Below are 20 point defects in crystals that contain tin with their maximum shift of a host atom, outward shift of the neighbours and defect formation energy. All values were calculated with PET-MAD-S 1.6 using UPET.

| crystal | crystal structure | defect | max. shift of a host atom (Å) | mean outward shift of neighbours (Å) | defect formation energy (eV) |
|---|---|---|---|---|---|
| Si8GeSn3 | P31m | Ge-on-Si antisite (next to 1 Ge, 2 Si and 1 Sn), cell of 36 atoms | 0.05 | 0.041 | -0.149 |
| SiGe6Sn | P3m1 | Ge-on-Si antisite, cell of 32 atoms | 0.05 | 0.041 | -0.137 |
| Si2Ge3Sn | P3m1 | Ge-on-Si antisite (site 2 of 2), cell of 24 atoms | 0.05 | 0.044 | -0.093 |
| Si6GeSn | P-42m | Si-on-Ge antisite, cell of 32 atoms | 0.04 | -0.044 | 0.025 |
| CuAuSn | I4/mmm | Au-on-Cu antisite, cell of 30 atoms | 0.14 | 0.065 | 0.146 |
| Ge7Sn | P3m1 | Sn-on-Ge antisite (site 3 of 7), cell of 32 atoms | 0.13 | 0.108 | 0.218 |
| AuSn2 | fluorite | Sn vacancy, cell of 23 atoms | 0.17 | 0.045 | 0.365 |
| SnPb4TeSe4 | R3m | Te-on-Se antisite (site 3 of 4), cell of 30 atoms | 0.11 | 0.107 | 0.425 |
| GeSnTeSe | R3m | Sn vacancy, cell of 27 atoms | 0.23 | 0.209 | 0.486 |
| InAg6Sn | P4/mmm | In vacancy, cell of 31 atoms | 0.09 | -0.052 | 1.130 |
| Si4Ge2SnC3 | P3m1 | C vacancy (site 2 of 3), cell of 29 atoms | 1.33 | -0.213 | 1.348 |
| Ti2SnBrN3 | P4/mmm | N vacancy (6-fold site), cell of 27 atoms | 0.13 | -0.021 | 1.869 |
| TiSn3Se4S4 | C2/m | Se-on-Sn antisite (next to 2 S and 4 Se), cell of 24 atoms | 0.03 | -0.022 | 2.127 |
| SnPbTe2 | Cmmm | Te vacancy (next to 2 Pb and 4 Sn), −1% biaxial strain in the (110) plane, cell of 31 atoms | 0.24 | -0.101 | 2.150 |
| Si3Ge5Sn2 | Imm2 | Sn vacancy, cell of 29 atoms | 0.54 | -0.416 | 2.570 |
| GeSn | P3m1 | Sn vacancy (site 2 of 4), cell of 31 atoms | 0.48 | -0.406 | 2.653 |
| SnPb5Se2S4 | Cmmm | S-on-Pb antisite (site 3 of 3), cell of 24 atoms | 0.26 | 0.106 | 3.000 |
| Sn2SeS3 | Ima2 | Sn vacancy (next to 4 S and 2 Se), cell of 23 atoms | 1.08 | 0.280 | 3.861 |
| Si5Sn | P-3m1 | Si vacancy (site 1 of 5), cell of 35 atoms | 0.57 | -0.180 | 3.866 |
| Si3GeSn2C4 | Cm | C-on-Si antisite (next to 4 C), cell of 30 atoms | 0.23 | -0.222 | 5.151 |

Among these, the C vacancy in Si4Ge2SnC3 has the largest maximum shift of a host atom (1.33 Å) and the Se-on-Sn antisite in TiSn3Se4S4 has the smallest maximum shift of a host atom (0.03 Å). Crystals with a higher defect formation energy tend to have a larger maximum shift of a host atom as well. Compare the Se-on-Sn antisite in TiSn3Se4S4 with the Au-on-Cu antisite in CuAuSn. Although the defect formation energy of the Se-on-Sn antisite in TiSn3Se4S4 is higher (2.127 eV against 0.146 eV), its maximum shift of a host atom is smaller, at 0.03 Å against 0.14 Å.

The defects are neutral, and their energies are for atoms exchanged with the pure elements.